# Table: substitution energy, gap between filled and empty levels and change in volume per atom for nitrogen-doped crystals

Below are calculated substitution energy, gap between filled and empty levels and change in volume per atom for 13 nitrogen-doped crystals. The method throughout is HSE06, and the code is the unnamed code.

| crystal | crystal structure | defect | substitution energy (eV) | gap between filled and empty levels (eV) | change in volume (%) |
|---|---|---|---|---|---|
| CdGeP2 | I-42d | N-doped, cell of 32 atoms | 1.3 | 1.35 | -3.23 |
| ZnSnP2 | I-42d | N-doped, cell of 32 atoms | 1.5 | 1.16 | -3.17 |
| Cu2GeSe2S | Cmc2_1 | N-doped, cell of 36 atoms | 2.1 | 0.00 | -3.05 |
| Cu3AsS4 | Pmn2_1 | N-doped, cell of 32 atoms | 2.7 | 0.00 | -3.15 |
| AgSbS | Pnma | N-doped, cell of 24 atoms | 3.5 | 0.00 | -3.71 |
| CaV2O5 | Pmmn | N-doped, cell of 32 atoms | 3.6 | 2.91 | -0.05 |
| SrRuTeO6 | P312 | N-doped, cell of 27 atoms | 3.7 | 1.73 | 0.49 |
| TiFe4Si3 | P4/mmm | N-doped, cell of 32 atoms | 3.8 | 0.00 | 1.13 |
| InAgSe2O8 | C2/m | N-doped, cell of 48 atoms | 4.7 | 1.87 | 0.54 |
| BaGeB2O6 | R-3 | N-doped, cell of 40 atoms | 4.9 | 3.38 | 0.63 |
| Na3InP2O8 | C2/m | N-doped, cell of 42 atoms | 5.1 | 2.80 | 0.80 |
| Ba2LaTaO6 | R-3 | N-doped, cell of 30 atoms | 5.4 | 2.00 | 0.63 |
| La2MgHfO6 | P2_1/c | N-doped, cell of 40 atoms | 5.6 | 2.35 | 0.46 |

No crystal in the table has a substitution energy above that of N-doped La2MgHfO6 (5.6 eV) or below that of N-doped CdGeP2 (1.3 eV). Where the substitution energy is higher, the change in volume per atom is usually larger too. An exception to watch for is N-doped La2MgHfO6. Its substitution energy of 5.6 eV is above the 3.8 eV of N-doped TiFe4Si3, and still its change in volume per atom (0.46 %) is smaller than that of N-doped TiFe4Si3 (1.13 %). Averaged over the 7 crystals that contain oxygen, the substitution energy is 4.7 eV, compared with 2.5 eV for the remaining ones. The defects are neutral, and their energies are for atoms exchanged with the pure elements.